**The change in volume per atom and distance to the site's neighbours of point defects in crystals that contain nitrogen**

None of the values in this table are measured. The change in volume per atom and distance to the site's neighbours of these 8 point defects in crystals that contain nitrogen come from r2SCAN calculations carried out in the unnamed plane-wave code.

```json
[
  {"crystal": "NbN", "crystal structure": "WC type", "defect": "Co-doped, cell of 36 atoms", "change in volume (%)": -0.832, "mean distance to neighbours (Å)": 2.297},
  {"crystal": "ZrHfNbN3", "crystal structure": "Imm2", "defect": "11.1% Ta", "change in volume (%)": -0.027, "mean distance to neighbours (Å)": 2.212},
  {"crystal": "Ga3In2N5", "crystal structure": "R3m", "defect": "25% Sn", "change in volume (%)": 0.375, "mean distance to neighbours (Å)": 2.142},
  {"crystal": "WN", "crystal structure": "WC type", "defect": "Rh-doped, cell of 36 atoms", "change in volume (%)": 0.527, "mean distance to neighbours (Å)": 2.357},
  {"crystal": "B7P2N5", "crystal structure": "R3m", "defect": "16.7% Te", "change in volume (%)": 2.325, "mean distance to neighbours (Å)": 2.148},
  {"crystal": "InB2N3", "crystal structure": "Cmc2_1", "defect": "Ge-doped, cell of 48 atoms", "change in volume (%)": 3.087, "mean distance to neighbours (Å)": 1.857},
  {"crystal": "GaAlN2", "crystal structure": "P3m1", "defect": "Pb-doped, cell of 32 atoms", "change in volume (%)": 3.733, "mean distance to neighbours (Å)": 2.221},
  {"crystal": "InN", "crystal structure": "wurtzite", "defect": "25% Pb", "change in volume (%)": 5.820, "mean distance to neighbours (Å)": 2.290}
]
```

If you look for a link between distance to the site's neighbours and change in volume per atom in these data, you will not find a clear one. The change in volume per atom runs from -0.832 % for Co-doped NbN up to 5.820 % for InN with 25% Pb.